### Crystals that contain oxygen and their calculated mean nearest-neighbour distance and density of states near the Fermi level

In a series of VASP 6.6.1 calculations with r2SCAN, the mean nearest-neighbour distance and density of states near the Fermi level were determined for 9 crystals that contain oxygen, and the table summarizes the outcome. The mean atomic mass is included for comparison. It follows from the formula and is not an outcome of the calculations.

```
crystal           structure  mean nearest-neighbour distance (Å)  mean atomic mass (u)  DOS within 0.2 eV of the Fermi level (states/eV per atom)
RbBiO3     cubic perovskite                                 2.31                    68                                                      0.367
Sr2NbWO6               P4/m                                 2.16                    55                                                      0.242
LaLuTi2O6             I-42m                                 2.08                    51                                                      0.582
La2TiCoO6             Fm-3m                                 2.10                    48                                                      0.471
BaCrO3     cubic perovskite                                 2.12                    47                                                      0.702
TiWO5                  Amm2                                 1.88                    45                                                      0.082
Sc2FeRuO6              C2/m                                 1.96                    34                                                      0.255
CaCrO2               P4/mmm                                 2.10                    31                                                      0.403
ScTiO3                  R3m                                 1.96                    28                                                      0.472
```

The density of states near the Fermi level of BaCrO3, 0.702 states/eV per atom, is the highest in the set, whereas that of TiWO5, 0.082 states/eV per atom, is the lowest. Sorting the crystals by density of states near the Fermi level does not bring their mean nearest-neighbour distance into any recognizable order.